**Films with (110) faces that contain sulfur: band gap and surface energy**

We calculated the band gap and surface energy of 10 films with (110) faces that contain sulfur with r2SCAN, using the unnamed plane-wave code. The results are collected in the table.

| crystal | crystal structure | film | band gap (eV) | surface energy (J/m²) |
|---|---|---|---|---|
| Cd2SeS(110) | I-42d | 6.3 Å | 2.01 | 0.44 |
| ZnS(110) | zinc blende | 3.9 Å | 3.33 | 0.44 |
| Cu2SiS3(110) | Cmc2_1 | 5.4 Å | 0.96 | 0.40 |
| Pb2SeS(110) | P4mm | 18.4 Å | 1.34 | 0.21 |
| SnSeS(110) | Imma | 5.4 Å | 1.27 | 0.32 |
| LaSO(110) | Cmce | 8.0 Å | 2.29 | 0.97 |
| Pb7Se2S5(110) | C2/m | 8.2 Å | 1.41 | 0.37 |
| CdS(110) | zinc blende | 10.3 Å | 1.99 | 0.47 |
| MgHgS2(110) | P4/mmm | 10.9 Å | 0.00 | 0.33 |
| NaLuSeS(110) | I4_1md | 11.9 Å | 2.53 | 0.74 |

On the whole, the band gap tended to be larger where the surface energy was higher. An exception to this was found in Cu2SiS3(110) compared with Pb2SeS(110): 0.40 J/m² against 0.21 J/m² for the surface energy, which is higher for Cu2SiS3(110), but 0.96 eV against 1.34 eV for the band gap, which is smaller for Cu2SiS3(110). LaSO(110) and ZnS(110) also went against the trend: LaSO(110) had the higher surface energy (0.97 J/m² against 0.44 J/m²), yet its band gap was smaller than that of ZnS(110) (2.29 eV against 3.33 eV). The surface energy ranged from 0.21 J/m² for Pb2SeS(110) to 0.97 J/m² for LaSO(110).